The table we put together listed the transverse speed of sound and maximum zone-centre phonon frequency without LO shift of 19 crystals that contain phosphorus, all calculated with PBE+D3(BJ) in CP2K 2026.2.

```
crystal,transverse speed of sound (km/s),"max. phonon at Γ, no LO shift (cm⁻¹)"
B2PN (P-4m2),8.3,925.5
Al2PN (P-4m2),4.8,538.0
AlP (zinc blende),4.5,445.1
Al4AsP3 (P-43m),4.1,433.4
Al4AsP3 (Amm2),4.1,437.7
Al4AsP3 (R3m),4.1,466.6
Al3AsP2 (P3m1),4.0,444.3
Al2AsP (R3m),3.8,425.8
Al5As3P2 (R3m),3.7,459.7
Al3As2P (P3m1),3.6,435.0
Al4As3P (P-43m),3.6,404.8
Al4As3P (P-4m2),3.6,436.2
AlInP2 (P-4m2),3.2,418.9
Ga4As3P (P-43m),3.0,349.1
InP (zinc blende),2.6,299.1
AlInSbP (P3m1),2.5,408.9
Ga4SbPN2 (I-42m),2.5,451.3
In4SbP3 (P-43m),2.3,297.3
In3SbP2 (Imm2),2.3,316.7
```

We saw maximum zone-centre phonon frequency without LO shift follow transverse speed of sound in the main, so that a higher transverse speed of sound usually went with a higher maximum zone-centre phonon frequency without LO shift. Take Al2AsP and Ga4SbPN2. Al2AsP had a higher transverse speed of sound (3.8 km/s vs. 2.5 km/s) but a lower maximum zone-centre phonon frequency without LO shift (425.8 cm⁻¹ vs. 451.3 cm⁻¹), which went against the trend. Among the 3 crystals that contain nitrogen, the average transverse speed of sound was 5.2 km/s, against 3.4 km/s among all the others.